For this exercise we calculated the change in volume per atom and distance to the site's neighbours of 8 point defects in crystals that contain bismuth with PBEsol, using the unnamed code, and collected the results in the table.

| crystal | crystal structure | defect | change in volume (%) | mean distance to neighbours (Å) |
|---|---|---|---|---|
| TaBiO4 | P-1 | Hf-doped, cell of 24 atoms | −0.5 | 2.08 |
| Bi2TeO2 | I4/mmm | 25% P | 9.2 | 2.58 |
| ZnAlCu12Bi2 | P-6m2 | 25% Pb | −0.6 | 2.73 |
| AlGa4Bi5 | Cm | Si-doped, cell of 30 atoms | 0.4 | 2.72 |
| LaFeBi2O6 | R3 | Cd-doped, cell of 30 atoms | −4.2 | 2.44 |
| Al2Ni12BiSb | Fmm2 | Ga-doped, cell of 32 atoms | 0.0 | 2.55 |
| Y2BiO2 | I4/mmm | N-doped, −0.75% biaxial strain in the (001) plane, cell of 25 atoms | 2.2 | 2.16 |
| LaBi2 | Cmce | Zr-doped, cell of 24 atoms | −1.8 | 3.27 |

The change in volume per atom is largest for Bi2TeO2 with 25% P, at 9.2 %, and smallest for Cd-doped LaFeBi2O6, at −4.2 %. For these crystals, the change in volume per atom and the distance to the site's neighbours appear to vary independently of each other.